Table of maximum zone-centre phonon frequency without LO shift and density for crystals of three elements

This table collects calculated values of maximum zone-centre phonon frequency without LO shift and density for 7 crystals of three elements. The calculations used vdW-DF as implemented in SIESTA. The formula alone fixes the mean atomic mass listed in the table.

\begin{tabular}{lrrrr}
\hline
crystal & structure & mean atomic mass (u) & max. phonon at Γ, no LO shift (cm⁻¹) & density (g/cm³) \\
\hline
HfTaC2 & P-4m2 & 96 & 713 & 10.382 \\
LiLaAg & P-6m2 & 85 & 350 & 5.388 \\
GaInN2 & P3m1 & 53 & 587 & 6.008 \\
MgTaO3 & cubic perovskite & 51 & 615 & 6.465 \\
WMoO6 & P4mm & 47 & 972 & 5.229 \\
SrTiO3 & I4/mcm & 37 & 775 & 4.846 \\
ZnSiN2 & R3m & 30 & 968 & 4.518 \\
\hline
\end{tabular}

At 972 cm⁻¹, the maximum zone-centre phonon frequency without LO shift of WMoO6 is the highest in the table. At the other end stands LiLaAg, with 350 cm⁻¹. The mean atomic mass and the maximum zone-centre phonon frequency without LO shift broadly run in opposite directions. Compare HfTaC2 with GaInN2. The mean atomic mass is 96 u for HfTaC2 and 53 u for GaInN2. The maximum zone-centre phonon frequency without LO shift, however, is 713 cm⁻¹ for HfTaC2 and 587 cm⁻¹ for GaInN2, so it is higher for HfTaC2.